# The substitution energy and density of states near the Fermi level of point defects in crystals that contain carbon

The table covers 14 point defects in crystals that contain carbon. Its columns give the substitution energy and density of states near the Fermi level. Every value comes from a calculation with LDA in Quantum ESPRESSO.

```
crystal   crystal structure                                                              defect  substitution energy (eV)  DOS within 0.4 eV of the Fermi level (states/eV per atom)
Ti6C5N                 C2/m                                           S-doped, cell of 36 atoms                     −0.31                                                       0.24
ZrVC2                P4/mmm                                           P-doped, cell of 32 atoms                     −0.26                                                       0.42
ZrHfCN                  R3m                                           S-doped, cell of 28 atoms                     −0.20                                                       0.24
TaC                 WC type                                          Ti-doped, cell of 36 atoms                      0.23                                                       0.72
Ta3AlC2            P6_3/mmc                                          Si-doped, cell of 48 atoms                      0.24                                                       0.22
SiGe2C                  R3m                                          Al-doped, cell of 28 atoms                      0.43                                                       0.18
Al3InC3               P-6m2                                          Tl-doped, cell of 28 atoms                      0.48                                                       0.26
WMo2C3                P-6m2                                          Cr-doped, cell of 24 atoms                      0.66                                                       0.22
Hf3CN2                P-3m1                                           B-doped, cell of 24 atoms                      1.10                                                       0.25
TaNb2CN2                 C2  B-doped, +2.4% biaxial strain in the (100) plane, cell of 24 atoms                      1.21                                                       0.47
HfC               rock salt                                           B-doped, cell of 32 atoms                      1.26                                                       0.16
Y2C2IBr                   –                                   Se-doped, sheet, cell of 24 atoms                      1.41                                                       0.24
NbSiC2               P6_3mc                                          Sb-doped, cell of 32 atoms                      2.97                                                       0.41
NbCrAlC              P6_3mc                                          Ge-doped, cell of 32 atoms                      3.06                                                       0.62
```

For Ti-doped TaC, the density of states near the Fermi level is 0.72 states/eV per atom. No other crystal here reaches that. At the other end stands B-doped HfC, with 0.16 states/eV per atom. Knowing the density of states near the Fermi level of a crystal in this table says little about its substitution energy. Of the crystals listed, 3 contain niobium. Their density of states near the Fermi level averages 0.50 states/eV per atom, against 0.29 states/eV per atom for the others. The defects considered are neutral. Energies use the pure elements as the source and sink of atoms.